## Distance to the site's neighbours and change in volume per atom of point defects in crystals that contain antimony

We calculated the distance to the site's neighbours and change in volume per atom of 15 point defects in crystals that contain antimony with PBEsol, using VASP. The results are summarized in the table.

```
crystal     crystal structure                                             defect  mean distance to neighbours (Å)  change in volume (%)
In5Sb2As3                 R3m                                             20% Pb                             2.76                 4.198
AuSbTe2                   R3m                         Pb-doped, cell of 28 atoms                             3.08                 2.676
NiSbS                   P2_13                         As-doped, cell of 24 atoms                             2.42                -1.421
Na2Mn2SbAs               P4mm                         Mg-doped, cell of 24 atoms                             2.98                -2.344
Rb3Au3Sb2                R-3m                         Pb-doped, cell of 32 atoms                             3.14                -0.321
Sb                       R-3m   12.5% Pb, −1% biaxial strain in the (0001) plane                             3.11                 1.139
Al7Sb3As4                 R3m                         Ga-doped, cell of 42 atoms                             2.51                -0.016
YSb                 rock salt                                           12.5% Sn                             3.06                 0.054
Mg3Sb2                  P-3m1                         Ga-doped, cell of 45 atoms                             2.95                -0.336
Nb3Sb                P4_2/mmc  8.33% Ti, −1.6% biaxial strain in the (001) plane                             3.01                -0.277
Ga6Sb2AsP3                 Pm                         Si-doped, cell of 24 atoms                             2.39                 0.101
GaIn2Sb2As               Imm2                                             10% Cd                             2.73                -0.463
InSb              zinc blende                                           6.25% Hg                             2.78                -0.284
MgAuSb                  I-4m2      25% Sn, −2% biaxial strain in the (001) plane                             2.76                -0.953
Ba2AgSb               Heusler                         Se-doped, cell of 32 atoms                             3.49                -1.172
```

Knowing the distance to the site's neighbours of a crystal here says little about its change in volume per atom. A similar distance to the site's neighbours does not mean a similar change in volume per atom. For Pb-doped AuSbTe2 and YSb with 12.5% Sn, the distance to the site's neighbours is 3.08 Å and 3.06 Å, while the change in volume per atom is 2.676 % and 0.054 %. Of all entries, Mg-doped Na2Mn2SbAs shows the smallest change in volume per atom, -2.344 %, while In5Sb2As3 with 20% Pb shows the largest, 4.198 %.